Table of density and mean nearest-neighbour distance for crystals of space group P-3m1

For this part of the report, 17 crystals of space group P-3m1 were calculated with HSE06+D3 in VASP, and their density and mean nearest-neighbour distance are given in the table. The mean atomic mass in the table was not a result of the calculations but followed directly from the formula of each crystal.

\begin{tabular}{lrrr}
\hline
crystal & mean atomic mass (u) & density (g/cm³) & mean nearest-neighbour distance (Å) \\
\hline
HfTiS4 & 59 & 4.660 & 2.472 \\
Mg2Sc2Te2S3 & 54 & 3.465 & 2.549 \\
Bi4P2Se3 & 126 & 7.794 & 2.839 \\
ZrW2O8 & 53 & 5.261 & 1.792 \\
WSeS & 98 & 8.554 & 2.434 \\
Zr3HfS8 & 59 & 4.242 & 2.542 \\
V2Pd3S8 & 52 & 3.701 & 2.160 \\
Mg2In2Te2S3 & 70 & 4.447 & 2.558 \\
Bi4As2Se3 & 136 & 8.104 & 2.877 \\
Zr2SeS3 & 60 & 4.132 & 2.577 \\
ZrSn3Se8 & 90 & 5.625 & 2.697 \\
ZrHf3S8 & 74 & 5.345 & 2.534 \\
Ca2Al2Se5 & 59 & 3.754 & 2.526 \\
Zn2Al2Se5 & 64 & 4.780 & 2.434 \\
Sb2Se3 & 96 & 5.763 & 2.812 \\
Bi4Sb2Se3 & 146 & 8.100 & 2.957 \\
Si2SeS3 & 39 & 3.339 & 2.315 \\
\hline
\end{tabular}

Crystals with a higher mean atomic mass tended to have a higher density as well. Zr2SeS3 and ZrW2O8 went against this. With 60 u, Zr2SeS3 had a higher mean atomic mass than ZrW2O8, which had 53 u. Even so, the density of Zr2SeS3, 4.132 g/cm³, was lower than that of ZrW2O8, 5.261 g/cm³.

Zr2SeS3 was the less dense of the two despite its heavier atoms. This was because its volume per atom, 23.950 Å³, was larger than that of ZrW2O8, 16.838 Å³. Going down the group in the series Bi4P2Se3 7.794 g/cm³, Bi4As2Se3 8.104 g/cm³, Bi4Sb2Se3 8.100 g/cm³, the density neither rose nor fell all the way. WSeS came out with the highest density, 8.554 g/cm³, and Si2SeS3 with the lowest density, 3.339 g/cm³.